Below are 9 crystals of space group P2_1/c with their band gaps. The values come from LDA calculations run in GPAW. The structures were relaxed with a different method, PBE+D3(BJ), before these calculations. The mean atomic mass is not a calculated result. It follows from the chemical formula.

```
crystal,band gap (eV),mean atomic mass (u)
NaBH4O4,4.86,10.2
SiS2,2.72,30.7
As2O3,3.27,39.6
AsPS3,1.49,40.4
ZrS2,0.50,51.8
P2Se3,1.31,59.8
HfSe2,0.40,112.1
LiAuI4,0.38,118.6
AuTeI,0.74,150.5
```

The band gap is largest for NaBH4O4, at 4.86 eV, and smallest for LiAuI4, at 0.38 eV. As a rule here, the mean atomic mass is lower in crystals whose band gap is larger. Compare AuTeI with HfSe2. With 0.74 eV against 0.40 eV, AuTeI has the larger band gap. Its mean atomic mass, however, is higher, at 150.5 u against 112.1 u.